# Formation energy and net spin moment per atom across crystals of space group P-6m2

Below, 8 crystals of space group P-6m2 are compared by their formation energy and net spin moment per atom. Every entry is a calculated result, obtained with PBE in GPAW.

```
crystal       formation energy (eV/atom)  net moment per atom (μB)
InCo4Bi                            0.410                       0.7
Cr6GaBi                            0.381                       0.1
FeBC                               0.169                       0.9
YMn6Si3Ge2Sn                      -0.303                       0.9
V2Te2S                            -0.400                       0.0
Ca4MnS5                           -1.687                       0.5
BaCaMn2O6                         -2.130                       0.6
Y2MnCrO6                          -2.640                       0.7
```

There is no discernible relation between the net spin moment per atom and the formation energy in these data. Averaged over the 4 crystals that contain manganese, the formation energy is -1.690 eV/atom. The remaining crystals average 0.140 eV/atom. The formation energy ranges from -2.640 eV/atom for Y2MnCrO6 to 0.410 eV/atom for InCo4Bi. The calculations leave open whether all of these crystals can be made. Some exist only on paper.